The table below covers 8 crystals that contain gallium. Its columns give the band gaps. None of these values was measured. They come from B3LYP calculations in VASP 6.6.1. The geometry of each crystal was relaxed earlier, using PBE. The mean atomic mass is not a calculated result. It follows from the formula.

| crystal | mean atomic mass (u) | band gap (eV) |
|---|---|---|
| GaSb (wurtzite) | 95.7 | 0.3 |
| GaInSbP (P3m1) | 84.3 | 0.8 |
| GaIn3P4 (P-43m) | 67.3 | 1.8 |
| GaInN2 (P-4m2) | 53.1 | 1.7 |
| GaP (zinc blende) | 50.3 | 2.8 |
| Sc2GaInN4 (P3m1) | 41.3 | 2.8 |
| GaInBN3 (P3m1) | 39.6 | 2.3 |
| Sc2GaInO6 (P-3m1) | 37.0 | 3.8 |

The mean atomic mass and the band gap mostly move in opposite directions here. Where the mean atomic mass is higher, the band gap is usually smaller. Take GaP and GaInBN3. The mean atomic mass of GaP is higher, 50.3 u against 39.6 u. But its band gap is larger, 2.8 eV against 2.3 eV. Of all crystals here, Sc2GaInO6 has the largest band gap: 3.8 eV. GaSb has the smallest band gap: 0.3 eV.